Point defects in crystals that contain oxygen: maximum gap near the Fermi level and maximum atomic spin moment

The following table contains the maximum gap near the Fermi level and maximum atomic spin moment of 11 point defects in crystals that contain oxygen. All values are calculated, using PBE in Quantum ESPRESSO.

```
crystal	crystal structure	defect	max. gap near the Fermi level (eV)	max. spin moment of an atom (μB)
MgZnO2	Pmn2_1	Mn-doped, cell of 32 atoms	0.750	3.9
Zn2SiO4	I-42d	Si vacancy, cell of 27 atoms	1.799	0.7
Mg2As2O7	C2/m	14.3% P	1.819	0.4
LiGeBO4	I-4	Li-on-Ge antisite, cell of 35 atoms	3.618	0.4
La2O3	P-3m1	La vacancy, +1% biaxial strain in the (0001) plane, cell of 29 atoms	3.961	0.3
LiIO3	P6_3	I vacancy, cell of 29 atoms	1.846	0.3
TaInO4	Cmmm	Si-doped, +2% biaxial strain in the (100) plane, cell of 24 atoms	2.120	0.2
BaZrO3	P4/mmm	Ba vacancy, +1.5% biaxial strain in the (001) plane, cell of 29 atoms	3.193	0.1
LiNbO3	R-3	Nb interstitial, cell of 41 atoms	1.938	0.1
Li3PO4	Pmn2_1	Li vacancy (site 1 of 2), cell of 31 atoms	5.940	0.1
Zr3HfO8	P-4m2	In-doped, cell of 48 atoms	4.088	0.0
```

The maximum atomic spin moment ranges from 0.0 μB for In-doped Zr3HfO8 to 3.9 μB for Mn-doped MgZnO2. On the whole, the maximum gap near the Fermi level is smaller where the maximum atomic spin moment is larger, though the tendency is not strict.

Comparing the La vacancy in La2O3 with the Nb interstitial in LiNbO3 gives a counterexample. The maximum atomic spin moment is larger for the La vacancy in La2O3 (0.3 μB against 0.1 μB), while the maximum gap near the Fermi level is larger (3.961 eV against 1.938 eV). The comparison of the Li-on-Ge antisite in LiGeBO4 with the I vacancy in LiIO3 gives one more exception. The Li-on-Ge antisite in LiGeBO4 has the larger maximum atomic spin moment (0.4 μB, against 0.3 μB for the I vacancy in LiIO3), while its maximum gap near the Fermi level of 3.618 eV is nonetheless larger than the 1.846 eV found for the I vacancy in LiIO3.